**Density and mean nearest-neighbour distance of crystals of two elements**

This table holds calculated density and mean nearest-neighbour distance for 11 crystals of two elements. The method is r2SCAN, the program VASP. Unlike the other columns, the mean atomic mass comes from the formula alone.

```
crystal	structure	mean atomic mass (u)	density (g/cm³)	mean nearest-neighbour distance (Å)
Ti2C	Fd-3m	36	4.457	2.11
NaO	P4_2/mmc	19	2.028	2.11
CaH2	fluorite	14	1.755	2.35
Al3Ni2	P-3m1	40	4.882	2.42
SrO	zinc blende	52	3.924	2.42
HgS	P4_2/mnm	116	7.027	2.52
GaSi	rock salt	49	4.636	2.60
PdRu	P-6m2	104	12.079	2.66
HfCl2	fluorite	83	6.930	2.69
In2Se3	R-3m	93	6.218	2.81
NbAl	Cmmm	60	5.918	2.82
```

The mean atomic mass mostly rises with the mean nearest-neighbour distance: a larger mean nearest-neighbour distance tends to mean a higher mean atomic mass. Exceptions exist. For NbAl, the mean nearest-neighbour distance is 2.82 Å and the mean atomic mass 60 u, for HgS they are 2.52 Å and 116 u, so the mean nearest-neighbour distance of NbAl is larger while its mean atomic mass is lower.